Formation energy, density and volume per atom for a set of crystals that contain indium

This data set holds 12 crystals that contain indium with their formation energy, density and volume per atom, all calculated with PBE+D3(BJ) using GPAW 26.7.0.

| crystal | formation energy (eV/atom) | density (g/cm³) | volume per atom (Å³) |
|---|---|---|---|
| InB2As3 (P-6m2) | 0.40 | 5.477 | 18.25 |
| In2PN (P3m1) | 0.08 | 5.618 | 20.29 |
| In3SbAs2 (I-4m2) | −0.12 | 5.612 | 30.38 |
| InSb3Te6 (Cm) | −0.15 | 6.700 | 30.87 |
| GaInAs2 (P3m1) | −0.21 | 5.393 | 25.74 |
| GaInTe2 (P-6m2) | −0.28 | 5.683 | 32.12 |
| GaInBiCl (P6_3mc) | −0.31 | 5.633 | 31.61 |
| Ga5In3Te3Se5 (P3m1) | −0.40 | 5.420 | 28.16 |
| In8Se5S3 (Cm) | −0.53 | 5.242 | 27.91 |
| Ga4In4Se5S3 (Pm) | −0.56 | 4.941 | 25.82 |
| In4SeS3 (P-6m2) | −0.57 | 4.900 | 26.87 |
| InAuCl4 (C2/m) | −0.77 | 4.887 | 25.69 |

In most pairs of crystals, the one with the higher density also had the higher formation energy. Not every pair followed it. GaInTe2 had a higher density than InB2As3 (5.683 g/cm³ against 5.477 g/cm³), but a formation energy of −0.28 eV/atom, which was lower than the 0.40 eV/atom of InB2As3. InSb3Te6 compared with In2PN is an exception too. Although the density of InSb3Te6 is higher (6.700 g/cm³ against 5.618 g/cm³), its formation energy is lower: −0.15 eV/atom against 0.08 eV/atom. At the two ends of the range of density stood InSb3Te6 with 6.700 g/cm³ and InAuCl4 with 4.887 g/cm³. A close match in density (5.477 g/cm³ for InB2As3, 5.420 g/cm³ for Ga5In3Te3Se5) did not carry over to the formation energy, which was 0.40 eV/atom and −0.40 eV/atom respectively. The mean density was 5.934 g/cm³ for the 3 crystals that contain tellurium and 5.300 g/cm³ for the rest.